We report here the band gap, surface energy, electron affinity and ionisation energy of 17 films with (100) faces, as calculated at the PBEsol level in Quantum ESPRESSO 7.5.

```json
[
  {"crystal": "YSc4N5(100)", "crystal structure": "I4/m", "film": "14.4 Å", "band gap (eV)": 0.167, "surface energy (J/m²)": 1.696, "electron affinity (eV)": 3.3, "ionisation energy (eV)": 3.50},
  {"crystal": "Zr4As4C(100)", "crystal structure": "I4/mmm", "film": "9.3 Å", "band gap (eV)": 0.286, "surface energy (J/m²)": 0.667, "electron affinity (eV)": 4.2, "ionisation energy (eV)": 4.50},
  {"crystal": "AlGa2As2N(100)", "crystal structure": "I-4m2", "film": "3.7 Å", "band gap (eV)": 0.436, "surface energy (J/m²)": 0.545, "electron affinity (eV)": 4.4, "ionisation energy (eV)": 4.83},
  {"crystal": "MgZnO2(100)", "crystal structure": "Pmmn", "film": "9.0 Å", "band gap (eV)": 0.904, "surface energy (J/m²)": 1.910, "electron affinity (eV)": 4.0, "ionisation energy (eV)": 4.90},
  {"crystal": "Al2GaP2N(100)", "crystal structure": "Imm2", "film": "5.4 Å", "band gap (eV)": 0.213, "surface energy (J/m²)": 1.142, "electron affinity (eV)": 4.9, "ionisation energy (eV)": 5.10},
  {"crystal": "MgCd4Se4S(100)", "crystal structure": "Imm2", "film": "6.4 Å", "band gap (eV)": 1.476, "surface energy (J/m²)": 0.419, "electron affinity (eV)": 4.1, "ionisation energy (eV)": 5.58},
  {"crystal": "MgZn2O3(100)", "crystal structure": "C2", "film": "14.5 Å", "band gap (eV)": 1.601, "surface energy (J/m²)": 1.206, "electron affinity (eV)": 4.0, "ionisation energy (eV)": 5.60},
  {"crystal": "Al2GaP3(100)", "crystal structure": "I-4m2", "film": "7.7 Å", "band gap (eV)": 1.226, "surface energy (J/m²)": 0.957, "electron affinity (eV)": 4.4, "ionisation energy (eV)": 5.64},
  {"crystal": "InHO2(100)", "crystal structure": "Pmn2_1", "film": "8.2 Å", "band gap (eV)": 1.586, "surface energy (J/m²)": 1.315, "electron affinity (eV)": 4.7, "ionisation energy (eV)": 6.26},
  {"crystal": "TiGeO4(100)", "crystal structure": "Pmn2_1", "film": "4.4 Å", "band gap (eV)": 0.960, "surface energy (J/m²)": 2.000, "electron affinity (eV)": 5.7, "ionisation energy (eV)": 6.63},
  {"crystal": "AlInO3(100)", "crystal structure": "C2/m", "film": "12.6 Å", "band gap (eV)": 2.552, "surface energy (J/m²)": 0.491, "electron affinity (eV)": 4.2, "ionisation energy (eV)": 6.70},
  {"crystal": "Cs2SnBrCl5(100)", "crystal structure": "I4mm", "film": "3.7 Å", "band gap (eV)": 2.789, "surface energy (J/m²)": 0.112, "electron affinity (eV)": 4.0, "ionisation energy (eV)": 6.82},
  {"crystal": "HfMoO5(100)", "crystal structure": "Pmn2_1", "film": "7.7 Å", "band gap (eV)": 2.096, "surface energy (J/m²)": 0.299, "electron affinity (eV)": 5.0, "ionisation energy (eV)": 7.06},
  {"crystal": "Zn2GeSn2O8(100)", "crystal structure": "C2/m", "film": "5.2 Å", "band gap (eV)": 2.190, "surface energy (J/m²)": 0.288, "electron affinity (eV)": 4.9, "ionisation energy (eV)": 7.12},
  {"crystal": "PbO2(100)", "crystal structure": "Pbcn", "film": "7.6 Å", "band gap (eV)": 0.493, "surface energy (J/m²)": 1.156, "electron affinity (eV)": 7.3, "ionisation energy (eV)": 7.78},
  {"crystal": "TiO2(100)", "crystal structure": "rutile", "film": "4.6 Å", "band gap (eV)": 3.290, "surface energy (J/m²)": 0.763, "electron affinity (eV)": 4.7, "ionisation energy (eV)": 8.01},
  {"crystal": "GaPO4(100)", "crystal structure": "I-4", "film": "9.9 Å", "band gap (eV)": 3.285, "surface energy (J/m²)": 0.898, "electron affinity (eV)": 5.2, "ionisation energy (eV)": 8.51}
]
```

In general, the band gap tends to be larger where the ionisation energy is higher. The comparison of PbO2(100) with MgZn2O3(100) runs counter to this trend. Although PbO2(100) has the higher ionisation energy of the two (7.78 eV against 5.60 eV), its band gap is smaller (0.493 eV against 1.601 eV). TiGeO4(100) and AlInO3(100) are almost indistinguishable in ionisation energy (6.63 eV against 6.70 eV), yet their band gap differs substantially, being 0.960 eV for TiGeO4(100) and 2.552 eV for AlInO3(100).